### Calculated elastic constant C13, elastic constant C11, transverse speed of sound and mean nearest-neighbour distance of crystals that contain zirconium

The table below collects the elastic constant C13, elastic constant C11, transverse speed of sound and mean nearest-neighbour distance of 20 crystals that contain zirconium, all of which were calculated with r2SCAN in VASP 6.6.1.

| crystal | structure | C13 (GPa) | C11 (GPa) | transverse speed of sound (km/s) | mean nearest-neighbour distance (Å) |
|---|---|---|---|---|---|
| ZrMoCN | P4/mmm | 109 | 580.72 | 4.669 | 2.22 |
| ZrTiCN | P4/mmm | 115 | 527.35 | 5.564 | 2.22 |
| ZrMoC2 | P4/mmm | 120 | 501.63 | 4.961 | 2.25 |
| Zr2CN | P4/mmm | 112 | 489.80 | 5.195 | 2.32 |
| ZrHfC2 | P4/mmm | 112 | 481.76 | 4.388 | 2.34 |
| ZrCrN2 | P4/mmm | 124 | 450.38 | 4.873 | 2.21 |
| ZrSiO4 | I4_1/amd | 154 | 421.49 | 4.815 | 1.71 |
| Zr2SiGeO8 | I-4m2 | 150 | 393.30 | 4.430 | 1.76 |
| ZrAlC2 | P4/mmm | 122 | 358.88 | 4.627 | 2.22 |
| BaSrZr2O6 | P4/mmm | 81 | 331.25 | 4.141 | 2.25 |
| Zr2PC | P4/mmm | 64 | 327.11 | 4.495 | 2.51 |
| BaZr2PbO6 | P4/mmm | 89 | 318.87 | 3.585 | 2.26 |
| KLaZr2O6 | P4/mmm | 102 | 314.38 | 4.082 | 2.23 |
| ZrSeO | P4/nmm | 104 | 263.55 | 3.422 | 2.43 |
| ZrH2 | I4/mmm | 110 | 232.15 | 2.198 | 2.08 |
| ZrSe | WC type | 91 | 187.58 | 3.340 | 2.75 |
| ZrSe | NiAs type | 88 | 172.28 | 3.209 | 2.75 |
| ZrAl | P4/mmm | 82 | 171.28 | 3.450 | 2.99 |
| ZrSiS4 | I4_1/amd | 62 | 142.51 | 3.684 | 2.21 |
| ZrSiSe4 | I4_1/amd | 50 | 115.08 | 2.671 | 2.35 |

- In most cases, a crystal whose elastic constant C11 is higher than that of another also has the higher elastic constant C13 of the two, though some pairs depart from this pattern.
- An exception can be seen in ZrMoCN compared with Zr2SiGeO8, since ZrMoCN has a higher elastic constant C11 (580.72 GPa as opposed to 393.30 GPa) but a lower elastic constant C13 (109 GPa as opposed to 150 GPa).
- Within this set, ZrSiO4 has the highest elastic constant C13, at 154 GPa, whereas ZrSiSe4 has the lowest elastic constant C13, at 50 GPa.